Crystals of space group Pm: calculated Young's modulus and longitudinal speed of sound

We calculated the Young's modulus and longitudinal speed of sound of 9 crystals of space group Pm using PET-OMat-S as implemented in UPET 0.3.1, and the results are collected in the following table.

```
crystal	Young's modulus (GPa)	longitudinal speed of sound (km/s)
SiGeSn3	67.2	4.0
VPd3Pt2Si3	128.7	4.7
CoNi2PtGe4	136.3	4.6
Pt3IrSi2Ge2	174.3	4.5
V2Pd2Si3Ge	177.5	6.0
AlGa2BP2N2	197.7	7.6
Sc3GaIn2N6	200.7	6.5
ScAl3Ga4N8	238.0	8.0
Al5NiCuRu3	242.7	6.5
```

A higher longitudinal speed of sound is mostly found in crystals whose Young's modulus is also higher. For Pt3IrSi2Ge2 and VPd3Pt2Si3 the tendency does not hold. With 174.3 GPa, the Young's modulus of Pt3IrSi2Ge2 is higher than the 128.7 GPa of VPd3Pt2Si3, yet its longitudinal speed of sound, 4.5 km/s, is lower than 4.7 km/s. A mean Young's modulus of 226.1 GPa is found for the 3 crystals that contain aluminium, against 147.4 GPa for the remaining crystals.